This table gathers calculated maximum atomic spin moment and density of states near the Fermi level for 6 films that contain iron. The calculations were done in GPAW with MS2. We took the crystal structures as relaxed beforehand with PBEsol.

| crystal | crystal structure | film | max. spin moment of an atom (μB) | DOS within 0.2 eV of the Fermi level (states/eV per atom) |
|---|---|---|---|---|
| LaFe2BiP(101) | – | 7 Å, Bi at the surface | 2.1 | 0.48 |
| FeB(001) | Pnma | 5.9 Å | 2.3 | 0.47 |
| AlFe(110) | CsCl type | 10.1 Å | 2.3 | 0.45 |
| Ta2Fe7(001) | – | 13 Å, Ta at the surface | 2.5 | 0.89 |
| Fe2B(101) | I4/mcm | 6.4 Å | 2.6 | 0.50 |
| Fe2Au(111) | – | 7 Å, Fe at the surface | 3.2 | 1.56 |

Crystals with a larger maximum atomic spin moment mostly have a higher density of states near the Fermi level as well. Not every pair fits. AlFe(110) has a maximum atomic spin moment of 2.3 μB and LaFe2BiP(101) one of 2.1 μB, so the maximum atomic spin moment of AlFe(110) is larger, but the density of states near the Fermi level of AlFe(110) is lower: 0.45 states/eV per atom, compared with 0.48 states/eV per atom for LaFe2BiP(101). Fe2Au(111) has the largest maximum atomic spin moment here, 3.2 μB, while LaFe2BiP(101) has the smallest maximum atomic spin moment, 2.1 μB.